## Crystals of space group R-3 compared by band gap and density

For 10 crystals of space group R-3 the table gives band gap and density. The numbers were calculated with PBEsol, run in the unnamed code. Unlike the other columns, the mean atomic mass is fixed by the formula rather than calculated.

<table>
<tr><th>crystal</th><th>band gap (eV)</th><th>density (g/cm³)</th><th>mean atomic mass (u)</th></tr>
<tr><td>Lu3AlO6</td><td>4.266</td><td>8.8</td><td>64.8</td></tr>
<tr><td>KSbO3</td><td>2.868</td><td>4.5</td><td>41.8</td></tr>
<tr><td>CaTiO3</td><td>3.720</td><td>3.8</td><td>27.2</td></tr>
<tr><td>CdPtF6</td><td>2.198</td><td>6.3</td><td>52.7</td></tr>
<tr><td>ZrNiO3</td><td>1.075</td><td>5.9</td><td>39.6</td></tr>
<tr><td>Y3Pt4</td><td>0.000</td><td>12.5</td><td>149.6</td></tr>
<tr><td>Ba3Au2</td><td>0.000</td><td>7.5</td><td>161.2</td></tr>
<tr><td>NaTaO3</td><td>4.710</td><td>6.5</td><td>50.4</td></tr>
<tr><td>NbAgS3</td><td>0.000</td><td>5.0</td><td>59.4</td></tr>
<tr><td>FeNiC2O6</td><td>0.000</td><td>4.3</td><td>23.5</td></tr>
</table>

There is no clear pattern between mean atomic mass and band gap across these crystals. Split the table: the 6 crystals that contain oxygen average 2.773 eV in band gap, the remaining ones 0.549 eV.